Calculated net spin moment per atom, density, mean nearest-neighbour distance and formation energy for crystals of space group P4/nmm that contain phosphorus

For 7 crystals of space group P4/nmm that contain phosphorus, the net spin moment per atom, density, mean nearest-neighbour distance and formation energy were computed at the PBE level with VASP 6.6.1. The table gives the results.

```
crystal  net moment per atom (μB)  density (g/cm³)  mean nearest-neighbour distance (Å)  formation energy (eV/atom)
LaCrPO                       0.56            5.595                               2.3554                     −1.9042
TaMnP                        0.52           11.089                               2.4242                     −0.7275
VMnP                         0.36            6.255                               2.3632                     −0.7116
CrBiPO                       0.55            7.488                               2.3421                     −0.5571
MnFeP                        0.00            6.629                               2.2517                     −0.5344
NaMnP                        0.46            3.622                               2.5018                     −0.4591
MnCuP                        0.00            6.614                               2.3098                     −0.2625
```

As the net spin moment per atom grows, the formation energy tends to fall, though not in every case. CrBiPO and TaMnP go against this tendency. CrBiPO has the larger net spin moment per atom (0.55 μB against 0.52 μB), yet its formation energy, −0.5571 eV/atom, is higher than that of TaMnP, −0.7275 eV/atom.